# Table of volume per atom and density for crystals that contain nitrogen

The table holds calculated volume per atom and density. It covers 14 crystals that contain nitrogen. The method is PET-OMat-S+D3(BJ), and the program is UPET. The mean atomic mass follows directly from the formula of each crystal.

```
crystal    structure  volume per atom (Å³)  density (g/cm³)  mean atomic mass (u)
Hf5GeN8         R-3m                12.668           10.085                 76.94
AlGa5N6         P3m1                11.325            5.616                 38.30
In5As3N2          C2                22.442            6.118                 82.69
AlGa2As2N      I-4m2                18.488            4.944                 55.05
Li4NCl          R-3m                11.746            1.819                 12.87
Y2ScInN4       I-4m2                13.261            6.161                 49.20
Zr2BrN2Cl       Pmm2                20.410            4.418                 54.30
AlB5SbN5          Cm                13.335            2.831                 22.74
YScAlInN4       Pmm2                11.840            5.815                 41.46
Si3N4          I-43d                 9.588            3.471                 20.04
AlIn2N3           R3                13.775            6.000                 49.77
AlBN2             Cm                 8.083            3.380                 16.45
ZrGe5N8         R-3m                10.721            6.266                 40.46
Si3Ge3N8        R-3m                 9.087            5.407                 29.59
```

Where the density is higher, the mean atomic mass is usually higher too. ZrGe5N8 and AlGa2As2N are one exception to this. The density of ZrGe5N8 is higher (6.266 g/cm³ against 4.944 g/cm³). Its mean atomic mass is lower (40.46 u against 55.05 u). The volume per atom is 18.488 Å³ for AlGa2As2N and 10.721 Å³ for ZrGe5N8. This difference outweighs the heavier atoms of AlGa2As2N. That is why AlGa2As2N is less dense than ZrGe5N8. In5As3N2 and AlIn2N3 are close in density (6.118 g/cm³ and 6.000 g/cm³). They are far apart in mean atomic mass (82.69 u and 49.77 u). The mean density is 7.253 g/cm³ for the 3 crystals that contain germanium. For the remaining crystals it is 4.598 g/cm³.